# Table of ionisation energy, electron affinity and band gap for films that contain calcium

Here are 8 films that contain calcium with their ionisation energy, electron affinity and band gap. The values come from HSE06 calculations run in Quantum ESPRESSO. Structures: relaxed earlier with r2SCAN, then used as they were.

```
crystal	crystal structure	film	ionisation energy (eV)	electron affinity (eV)	band gap (eV)
CaC2(010)	C2/c	8.2 Å	6.2	2.778	3.433
CaBr2(001)	rutile	11.0 Å	7.1	1.836	5.241
CaCl2(001)	Pnnm	6.2 Å	7.4	1.527	5.896
Ca3Br2F4(111)	–	9 Å, Br at the surface	8.3	2.846	5.432
CaSO4(001)	Cmcm	10.5 Å	8.3	1.143	7.189
CaMoO4(001)	I4_1/a	5.7 Å	8.5	3.336	5.115
Ca3Cl2F4(111)	–	9 Å, Cl at the surface	9.6	2.646	6.911
CaF2(111)	–	9 Å, F at the surface	9.7	1.051	8.614
```

Of all the crystals here, CaF2(111) has the smallest electron affinity, 1.051 eV, and CaMoO4(001) the largest, 3.336 eV. Crystals with a larger electron affinity mostly have a smaller band gap, though not in every case. This does not hold for Ca3Br2F4(111) and CaC2(010), though: the electron affinity of Ca3Br2F4(111) is larger (2.846 eV compared with 2.778 eV), yet its band gap is larger than that of CaC2(010) (5.432 eV compared with 3.433 eV).